The following table covers 11 crystals of space group C2/m. Their volume per atom and density are not measured values but results of MACE-MPA-0 calculations that I carried out with MACE 0.3.16. Unlike the other columns, the mean atomic mass was not calculated but derived from the formula of each crystal.

\begin{tabular}{lrrr}
\hline
crystal & volume per atom (Å³) & density (g/cm³) & mean atomic mass (u) \\
\hline
Fe2Ni5 & 11.235 & 8.6 & 58 \\
MgTa2O6 & 12.775 & 7.0 & 54 \\
Y3AlN4 & 13.302 & 5.5 & 44 \\
ZrTiZn2O6 & 12.969 & 4.7 & 37 \\
Ti7C2N5 & 9.729 & 5.2 & 31 \\
Mg2As2O7 & 12.368 & 3.8 & 28 \\
NaMnO2 & 11.473 & 4.0 & 27 \\
Si7C & 17.623 & 2.5 & 26 \\
ScAlN2 & 10.041 & 4.1 & 25 \\
Si3C2 & 11.841 & 3.0 & 22 \\
Na2CO3 & 12.249 & 2.4 & 18 \\
\hline
\end{tabular}

At 8.6 g/cm³, the density of Fe2Ni5 is the highest in the set. The lowest density belongs to Na2CO3, with 2.4 g/cm³. A higher density usually goes together with a higher mean atomic mass in this table. ScAlN2 does not fit this tendency: its density is higher than that of Mg2As2O7 (4.1 g/cm³ against 3.8 g/cm³), yet its mean atomic mass is lower (25 u against 28 u). Mg2As2O7 has heavier atoms than ScAlN2 but is still less dense, since each atom takes up more room (12.368 Å³ against 10.041 Å³).